**Calculated mean nearest-neighbour distance and surface energy of films with (11-20) faces that contain carbon**

Calculated values of the mean nearest-neighbour distance and surface energy follow for 8 films with (11-20) faces that contain carbon. The method is PET-MAD-S 1.6, and the program is UPET.

```
crystal         crystal structure   film  mean nearest-neighbour distance (Å)  surface energy (J/m²)
TaSiC2(11-20)                 R3m  9.6 Å                                 1.90                    2.2
SiGe2C(11-20)                P3m1  7.2 Å                                 2.05                    0.9
HfTiCN(11-20)                 R3m  9.5 Å                                 2.09                    3.5
TaMoC2(11-20)               P-6m2  8.9 Å                                 2.13                    3.2
Si3Ge2C(11-20)               P3m1  5.5 Å                                 2.13                    0.9
Si7C(11-20)                  P3m1  5.4 Å                                 2.16                    1.1
ZrC(11-20)                    R3m  6.6 Å                                 2.17                    2.4
TiNbAlC(11-20)              P-3m1  4.6 Å                                 2.23                    2.7
```

The mean nearest-neighbour distance does not follow the surface energy in any evident way in this table. For the 4 crystals that contain silicon, the surface energy averages 1.3 J/m², compared with 3.0 J/m² for all others.